**Band gap and effective electron mass of crystals of two elements**

This table summarises the band gap and effective electron mass of 6 crystals of two elements. The values are not measured but were calculated with WC in FLEUR. The crystal structures had been relaxed beforehand with PBEsol.

| crystal | structure | band gap (eV) | electron mass (mₑ) |
|---|---|---|---|
| AgCl | rock salt | 0.707 | 0.3 |
| Li3Sb | P6_3/mmc | 0.422 | 0.3 |
| BP | wurtzite | 0.863 | 0.3 |
| ZnO | wurtzite | 0.702 | 0.1 |
| CaSe | rock salt | 1.875 | 0.4 |
| Al4C3 | R-3m | 1.283 | 0.3 |

As a rule, though with some exceptions, the crystals with a larger effective electron mass are also those with a larger band gap. Li3Sb departs from this trend. Its effective electron mass is larger than that of ZnO (0.3 mₑ against 0.1 mₑ), yet its band gap is smaller (0.422 eV against 0.702 eV). At the extremes of the table are CaSe, whose band gap of 1.875 eV is the largest band gap listed, and Li3Sb, whose band gap of 0.422 eV is the smallest band gap. With WC, calculated band gaps tend to fall below the measured values.